Crystals that contain ruthenium compared by volume per atom and formation energy

Using SevenNet at the SevenNet-l3i5 level, we have calculated the volume per atom and formation energy of 9 crystals that contain ruthenium, and the table below sets them side by side. We should add that the mean atomic mass does not come from the calculations, since it is fixed by the chemical formula alone.

| crystal | volume per atom (Å³) | formation energy (eV/atom) | mean atomic mass (u) |
|---|---|---|---|
| Co2NiRu2 (R3m) | 12.45 | 0.1257 | 75.74 |
| NbCo3Cu3Ru (P-4m2) | 12.33 | 0.1369 | 70.18 |
| TiNbAl2Ru4 (R-3m) | 14.57 | -0.7253 | 74.88 |
| Co2NiRu3 (P4/mmm) | 12.07 | 0.1736 | 79.96 |
| CoRu (R-3m) | 12.50 | 0.2032 | 80.00 |
| Mn8Ru4SiGe3 (P-43m) | 12.70 | -0.2618 | 68.11 |
| PtRu2 (Immm) | 14.54 | 0.0242 | 132.41 |
| Al5CuRu (P-6m2) | 14.97 | -0.1663 | 42.79 |
| RuMo7 (Im-3m) | 15.75 | 0.0172 | 96.59 |

The table suggests that the formation energy generally runs against the volume per atom: crystals whose volume per atom is larger mostly have a formation energy that is lower. Looking closely, CoRu and NbCo3Cu3Ru do not fit the pattern. The volume per atom is 12.50 Å³ for CoRu and 12.33 Å³ for NbCo3Cu3Ru, while the formation energy is 0.2032 eV/atom for CoRu and 0.1369 eV/atom for NbCo3Cu3Ru, so the formation energy of CoRu is higher. Calculations of this type leave open whether all the crystals listed can be made, and some of them have so far existed only on paper.